The following table gives substitution energy and distance to the site's neighbours for 17 nitrogen-doped crystals, as calculated by SevenNet at the SevenNet-0 level.

| crystal | crystal structure | defect | substitution energy (eV) | mean distance to neighbours (Å) |
|---|---|---|---|---|
| YNbSi2O8 | I-4 | N-doped, cell of 24 atoms | 4.434 | 1.78 |
| TiNbPb2O6 | P4/mmm | N-doped, cell of 30 atoms | 2.333 | 2.05 |
| TiSi3O8 | Immm | N-doped, cell of 36 atoms | 4.750 | 1.84 |
| Cu2O | P4_2/nnm | N-doped, +0.8% biaxial strain in the (001) plane, cell of 24 atoms | 2.273 | 1.83 |
| SiSn5C6 | P31m | N-doped, cell of 36 atoms | -1.439 | 2.20 |
| KS | P-62m | N-doped, cell of 36 atoms | 2.492 | 1.70 |
| LiAlO2 | R-3m | N-doped, −0.75% biaxial strain in the (0001) plane, cell of 28 atoms | 5.488 | 1.99 |
| HfC | I4/mmm | N-doped, +0.5% biaxial strain in the (001) plane, cell of 32 atoms | -2.068 | 2.32 |
| Cu2GeS3 | Imm2 | N-doped, cell of 30 atoms | 1.595 | 1.91 |
| ThO2 | fluorite | N-doped, cell of 24 atoms | 5.223 | 2.42 |
| ZnCdO2 | P3m1 | N-doped, cell of 32 atoms | 4.282 | 2.03 |
| SrTiO3 | I4/mcm | N-doped, cell of 40 atoms | 4.581 | 1.90 |
| NbSi2BiO8 | I-4m2 | N-doped, cell of 36 atoms | 3.573 | 1.75 |
| NbO | Pm-3m | N-doped, cell of 24 atoms | 2.386 | 2.06 |
| SnSO | P2_13 | N-doped, cell of 48 atoms | 3.409 | 2.08 |
| BaSi2 | Pnma | N-doped, cell of 24 atoms | 0.179 | 2.05 |
| LiNbO3 | R-3 | N-doped, cell of 40 atoms | 4.813 | 2.19 |

In this table, substitution energy does not follow distance to the site's neighbours in any clear way. Among the crystals listed, distance to the site's neighbours is largest for N-doped ThO2 and smallest for N-doped KS, with 2.42 Å and 1.70 Å respectively.

The defect energies assume neutral defects and exchange of atoms with the pure elements.